For 11 crystals of three elements, the band gaps were calculated in Quantum ESPRESSO with PW91, and the table collects the results. All structures had first been relaxed with PBEsol. The mean atomic mass was derived from the formula rather than computed.

\begin{tabular}{lrrr}
\hline
crystal & structure & band gap (eV) & mean atomic mass (u) \\
\hline
RbC2N3 & Pbcm & 4.7 & 25 \\
La2Hf2O7 & Fd-3m & 4.4 & 68 \\
Si2GeN4 & I-42d & 3.3 & 26 \\
AlInO3 & P6\_3/mmc & 2.4 & 38 \\
Al3SbAs2 & P3m1 & 0.7 & 59 \\
AlGa5As6 & P3m1 & 0.5 & 69 \\
Pd6Si2Ge & P-62m & 0.0 & 85 \\
Y2CuO4 & I4/mmm & 0.0 & 44 \\
Hf2TiN2 & P2/m & 0.0 & 87 \\
TaVN2 & P4/mmm & 0.0 & 65 \\
MgScAg2 & Heusler & 0.0 & 71 \\
\hline
\end{tabular}

Although La2Hf2O7 and AlGa5As6 were nearly equal in mean atomic mass (68 u, 69 u), the band gap was 4.4 eV for La2Hf2O7 and 0.5 eV for AlGa5As6. Where the mean atomic mass was higher, the band gap was usually smaller. One exception was La2Hf2O7: its mean atomic mass was higher than that of Y2CuO4 (68 u against 44 u), yet its band gap was larger (4.4 eV against 0.0 eV).